**Maximum lasting d-shell moment and maximum instantaneous d-shell moment of crystals of two elements, as calculated**

What you see in the table are the maximum lasting d-shell moment and maximum instantaneous d-shell moment of 19 crystals of two elements, calculated with PBEsol+DMFT using w2dynamics. The crystal structures were relaxed beforehand with r2SCAN+rVV10, and these calculations start from those structures. DMFT describes the paramagnet at 600 K. The column with the mean atomic mass needs no calculation at all. You can read it off the formula.

```
crystal  structure  max. lasting moment of a d shell (μB)  mean atomic mass (u)  max. instantaneous moment of a d shell (μB)
NiSe2     P6_3/mmc                                   0.08                  72.2                                         1.06
NiO2        rutile                                   0.05                  30.2                                         1.20
NiO2      I4_1/amd                                   0.07                  30.2                                         1.26
RuSe4         C2/m                                   0.04                  83.4                                         1.37
TiTe2       P6_3mc                                   0.11                 101.0                                         1.54
NiO2      fluorite                                   0.59                  30.2                                         1.55
MoS2           R3m                                   0.06                  53.4                                         1.73
MoSe2    CdI2 type                                   0.13                  84.6                                         1.80
VS2       P6_3/mmc                                   0.48                  38.4                                         1.80
VS2           R-3m                                   0.39                  38.4                                         1.82
VSe2      P6_3/mmc                                   0.60                  69.6                                         1.87
NiO      rock salt                                   1.89                  37.3                                         1.91
VTe2        P6_3mc                                   1.05                 102.0                                         2.15
VTe2     CdI2 type                                   1.13                 102.0                                         2.18
CoCl2    CdI2 type                                   2.88                  43.3                                         2.90
CoCl2         R-3m                                   2.88                  43.3                                         2.90
VTe2          Pa-3                                   3.08                 102.0                                         3.27
MnS2          R-3m                                   3.15                  39.7                                         3.38
MnTe2       P6_3mc                                   3.27                 103.4                                         3.48
```

Roughly speaking, the crystals that have the larger maximum lasting d-shell moment are also the ones with the larger maximum instantaneous d-shell moment, though there are exceptions. Not every pair fits. For NiSe2 the maximum lasting d-shell moment is 0.08 μB and for RuSe4 it is 0.04 μB, so NiSe2 is ahead there. Its maximum instantaneous d-shell moment, however, is smaller: 1.06 μB for NiSe2, 1.37 μB for RuSe4. Of all the crystals here, MnTe2 has the largest maximum lasting d-shell moment, at 3.27 μB, and RuSe4 has the smallest, at 0.04 μB.